Calculated in-plane Young's modulus, band gap and mean nearest-neighbour distance for sheets that contain molybdenum

The table below lists the in-plane Young's modulus, band gap and mean nearest-neighbour distance of 6 sheets that contain molybdenum, all of which I calculated with r2SCAN+rVV10 in the unnamed plane-wave code.

<table>
<tr><th>crystal</th><th>in-plane Young's modulus (N/m)</th><th>band gap (eV)</th><th>mean nearest-neighbour distance (Å)</th></tr>
<tr><td>MoS2</td><td>134.77</td><td>1.8</td><td>2.40</td></tr>
<tr><td>Mo3Se2S4</td><td>127.07</td><td>1.7</td><td>2.43</td></tr>
<tr><td>MoSe2</td><td>113.94</td><td>1.6</td><td>2.53</td></tr>
<tr><td>MoTeSe</td><td>99.08</td><td>1.4</td><td>2.60</td></tr>
<tr><td>Mo2Te2SeS</td><td>103.55</td><td>1.3</td><td>2.54</td></tr>
<tr><td>MoTeS</td><td>108.47</td><td>1.1</td><td>2.52</td></tr>
</table>

The largest band gap in the table belongs to MoS2 (1.8 eV), the smallest to MoTeS (1.1 eV). A higher in-plane Young's modulus mostly goes with a larger band gap in this table. MoTeS has a higher in-plane Young's modulus than MoTeSe (108.47 N/m against 99.08 N/m), yet its band gap is smaller: 1.1 eV against 1.4 eV.